Point defects in crystals that contain hafnium: substitution energy and density of states near the Fermi level

The substitution energy and density of states near the Fermi level given here for 7 point defects in crystals that contain hafnium are computed values. They come from PBEsol calculations carried out with the unnamed plane-wave code.

| crystal | crystal structure | defect | substitution energy (eV) | DOS within 0.4 eV of the Fermi level (states/eV per atom) |
|---|---|---|---|---|
| HfN | NiAs type | Se-doped, cell of 48 atoms | 4.9 | 0.256 |
| Zr4HfN4 | I4/m | Bi-doped, cell of 36 atoms | 4.7 | 0.367 |
| ZrHfN2 | P-6m2 | Ta-doped, cell of 36 atoms | 1.3 | 0.253 |
| ZrHfV4 | F-43m | Ti-doped, cell of 24 atoms | 0.2 | 1.805 |
| HfCu2P2 | P-3m1 | Sc-doped, cell of 30 atoms | -0.6 | 0.147 |
| Hf2TiN3 | P2_1/m | O-doped, cell of 24 atoms | -1.1 | 0.358 |
| Hf3TiN4 | C2/m | O-doped, cell of 48 atoms | -1.2 | 0.360 |

The density of states near the Fermi level of Ti-doped ZrHfV4 is the highest in this set, at 1.805 states/eV per atom. At the other end, Sc-doped HfCu2P2 has a density of states near the Fermi level of 0.147 states/eV per atom. Within this set, the substitution energy does not follow the density of states near the Fermi level in any evident way. 3 crystals in the table contain zirconium. Their mean density of states near the Fermi level is 0.808 states/eV per atom. The remaining crystals average 0.280 states/eV per atom. Only neutral defects are included. Their energies assume that atoms are exchanged with the pure elements.